For 14 crystals that contain oxygen the calculated density and shear modulus are given below. The calculations used CHGNet 0.3.0 and were run in the chgnet package.

| crystal | density (g/cm³) | shear modulus (GPa) |
|---|---|---|
| BaIrO3 (cubic perovskite) | 9.200 | 37.08 |
| CsGaRu2O6 (P4/mmm) | 6.179 | 59.23 |
| Ba2NbFeO6 (Amm2) | 6.135 | 55.29 |
| SnSO (P2_13) | 5.700 | 35.51 |
| LiNbFeBiO6 (Pm) | 5.306 | 25.59 |
| KScSn2O6 (P4/mmm) | 5.241 | 33.79 |
| TiZn4SiO8 (F-43m) | 5.186 | 40.24 |
| TiZn2Ni2SiO8 (Imm2) | 5.147 | 46.67 |
| SrTiAl2O6 (P4/mmm) | 4.689 | 95.26 |
| TiV3O8 (P2/m) | 4.369 | 60.54 |
| Al2O3 (R-3c) | 3.862 | 115.69 |
| GeO2 (P4_12_12) | 3.814 | 20.50 |
| MnCO3 (R-3c) | 3.518 | 19.40 |
| SiO2 (P6_222) | 2.366 | 33.01 |

Knowing the density of a crystal here says little about its shear modulus. Al2O3 and GeO2 have nearly the same density (3.862 g/cm³ and 3.814 g/cm³), but their shear moduli differ clearly, 115.69 GPa against 20.50 GPa.